### Computed Fermi velocity, formation energy and mean nearest-neighbour distance of selected crystals of space group I4/mmm

Using GPAW 26.7.0 with PBE, the Fermi velocity, formation energy and mean nearest-neighbour distance of 9 crystals of space group I4/mmm were calculated, and they are listed in the following table.

| crystal | mean Fermi velocity (×10⁵ m/s) | formation energy (eV/atom) | mean nearest-neighbour distance (Å) |
|---|---|---|---|
| Ti3Nb | 2.29 | 0.08 | 2.815 |
| Cu3Ir | 2.29 | 0.16 | 2.613 |
| MoPb2 | 3.93 | 0.62 | 3.018 |
| Ta2Mo | 4.80 | -0.14 | 2.784 |
| SrSi2 | 5.13 | 0.10 | 2.509 |
| LiTlPd2 | 9.62 | -0.40 | 2.822 |
| SiGe2 | 11.19 | 0.41 | 2.725 |
| ZnAg2 | 11.42 | -0.04 | 2.790 |
| Al2Ga | 13.21 | 0.02 | 2.861 |

The mean nearest-neighbour distance of MoPb2, 3.018 Å, is the largest value in the table, and that of SrSi2, 2.509 Å, is the smallest. For these crystals, knowing the Fermi velocity says little about the mean nearest-neighbour distance.